Table of degree of spin polarisation near the Fermi level, density and maximum atomic spin moment for crystals of four elements

This table covers 7 crystals of four elements. For each crystal it gives the degree of spin polarisation near the Fermi level, density and maximum atomic spin moment. The values come from calculations with PBEsol, run in VASP.

```
crystal    structure  degree of spin polarisation (%)  density (g/cm³)  max. spin moment of an atom (μB)
La2ScVO6      P4/mmm                             81.0            6.344                             1.519
CaCoNiSb2      I-4m2                             29.6            6.781                             0.531
Ba2SrIrO6      Fm-3m                             28.4            6.992                             0.000
Ce2AlBiO6     P4/mmm                             96.0            7.527                             1.143
CrMo2CN2        Imm2                             29.4            8.225                             2.209
HfTiCrN3        Imm2                             18.7            9.024                             2.188
FeNiAgPb        P4mm                             62.3           11.326                             2.772
```

The density ranges from 6.344 g/cm³ for La2ScVO6 to 11.326 g/cm³ for FeNiAgPb. The table shows a tendency. The maximum atomic spin moment mostly grows with the density.

Compare Ba2SrIrO6 with La2ScVO6. The density is higher for Ba2SrIrO6 (6.992 g/cm³ against 6.344 g/cm³). The maximum atomic spin moment is smaller for Ba2SrIrO6 (0.000 μB against 1.519 μB). This runs against the tendency. Of the crystals in the table, 3 contain oxygen. For these, the density averages 6.954 g/cm³. For the rest, it averages 8.839 g/cm³.